## Crystals of space group P-6m2 compared by density of states near the Fermi level, density and volume per atom

Here we compare 10 crystals of space group P-6m2 by their density of states near the Fermi level, density and volume per atom. The values are not measured but calculated, with r2SCAN in GPAW. The column for mean atomic mass is included for comparison. It is fixed by the formula rather than obtained from the calculations.

```
crystal	DOS within 0.2 eV of the Fermi level (states/eV per atom)	density (g/cm³)	mean atomic mass (u)	volume per atom (Å³)
TaCo6Mo	0.90	11.41	78.8	11.5
ZrWC2	0.15	10.91	74.8	11.4
TiCo6Mo	0.77	9.22	62.2	11.2
Ru3Si2	0.94	8.14	71.9	14.7
ZrTiGe2	0.21	6.27	71.1	18.8
Li2CdPb	0.44	6.26	83.4	22.1
Cu4As2Se	0.59	6.20	69.0	18.5
Ti4AlInN2	0.47	5.47	45.2	13.7
Ti4AlCoN2	0.74	5.14	38.2	12.3
Ti4AlGeC2	0.37	4.81	39.4	13.6
```

There is a tendency for mean atomic mass and density to go together: a higher mean atomic mass generally comes with a higher density. Compare Li2CdPb with TiCo6Mo. The mean atomic mass of Li2CdPb is 83.4 u, that of TiCo6Mo 62.2 u, and yet the density of Li2CdPb (6.26 g/cm³) is lower than that of TiCo6Mo (9.22 g/cm³). Density is the mean atomic mass divided by the volume per atom. For Li2CdPb the mean atomic mass is larger than for TiCo6Mo, but the volume per atom is 22.1 Å³ against 11.2 Å³, and this extra room is why Li2CdPb ends up less dense. The mean density is 5.14 g/cm³ for the 3 crystals that contain aluminium and 8.34 g/cm³ for the rest of the table. No crystal in the table exceeds TaCo6Mo in density, which reaches 11.41 g/cm³ there, and none falls below Ti4AlGeC2, at 4.81 g/cm³.